The table lists the change in volume per atom, substitution energy and density of states near the Fermi level of 9 point defects in crystals that contain strontium, calculated with PBEsol in VASP.

| crystal | crystal structure | defect | change in volume (%) | substitution energy (eV) | DOS within 0.4 eV of the Fermi level (states/eV per atom) |
|---|---|---|---|---|---|
| SrIr2 | cubic Laves | Ag-doped, cell of 24 atoms | 1.01 | -0.073 | 0.8 |
| Ba3SrSi8 | C2/m | Ge-doped, cell of 36 atoms | 0.47 | -0.121 | 0.3 |
| SrAl4 | I4/mmm | Ge-doped, cell of 25 atoms | 0.24 | -0.085 | 0.3 |
| Sr2TiNbO6 | I4/m | La-doped, cell of 30 atoms | 0.14 | -0.168 | 0.2 |
| BaSrSi4 | P2/m | K-doped, cell of 24 atoms | 0.03 | 1.394 | 0.3 |
| SrPd5 | P6/mmm | La-doped, cell of 36 atoms | -0.12 | -1.338 | 0.8 |
| SrAg4Sb2 | R-3m | Se-doped, cell of 28 atoms | -0.98 | -0.350 | 0.2 |
| SrLi2 | cubic Laves | La-doped, cell of 48 atoms | -1.80 | 0.566 | 0.8 |
| SrAg2 | Imma | Hf-doped, cell of 24 atoms | -3.38 | 2.295 | 0.5 |

The change in volume per atom is largest for Ag-doped SrIr2 (1.01 %) and smallest for Hf-doped SrAg2 (-3.38 %). No clear connection between the substitution energy and the change in volume per atom appears in these data. All defects are neutral. Their energies refer to atoms exchanged with the pure elements.